Calculated mean nearest-neighbour distance and formation energy of crystals of four elements

The table lists the mean nearest-neighbour distance and formation energy of 9 crystals of four elements. All values were calculated with LDA in the unnamed plane-wave code.

```json
[
  {"crystal": "Cu2Ag2PBr (P4mm)", "mean nearest-neighbour distance (Å)": 2.442, "formation energy (eV/atom)": -0.007},
  {"crystal": "Ba2PbBiO6 (C2/m)", "mean nearest-neighbour distance (Å)": 2.255, "formation energy (eV/atom)": -2.086},
  {"crystal": "PdPtSiGe (Cm)", "mean nearest-neighbour distance (Å)": 2.427, "formation energy (eV/atom)": -0.608},
  {"crystal": "Cd3Hg2Te3S2 (Cm)", "mean nearest-neighbour distance (Å)": 2.613, "formation energy (eV/atom)": -0.336},
  {"crystal": "BaSrHf2O6 (Pmc2_1)", "mean nearest-neighbour distance (Å)": 2.165, "formation energy (eV/atom)": -3.695},
  {"crystal": "InCo4Sn2Sb (I4/mmm)", "mean nearest-neighbour distance (Å)": 2.493, "formation energy (eV/atom)": 0.308},
  {"crystal": "Ta3Co2NiSi3 (P3m1)", "mean nearest-neighbour distance (Å)": 2.356, "formation energy (eV/atom)": -0.408},
  {"crystal": "Ge2Pb2Te3S3 (Cm)", "mean nearest-neighbour distance (Å)": 2.612, "formation energy (eV/atom)": -0.168},
  {"crystal": "SrBiAsO6 (P312)", "mean nearest-neighbour distance (Å)": 1.944, "formation energy (eV/atom)": -1.853}
]
```

InCo4Sn2Sb has the highest formation energy here, 0.308 eV/atom. BaSrHf2O6 has the lowest, −3.695 eV/atom. A higher formation energy usually means a larger mean nearest-neighbour distance in this table. The link is a tendency, not an exact one. Compare Cu2Ag2PBr with Cd3Hg2Te3S2. The formation energy of Cu2Ag2PBr is higher, −0.007 eV/atom against −0.336 eV/atom. But the mean nearest-neighbour distance of Cu2Ag2PBr is smaller, 2.442 Å against 2.613 Å. Split the table into two groups. The 3 crystals that contain oxygen average −2.545 eV/atom in formation energy. The rest average −0.203 eV/atom.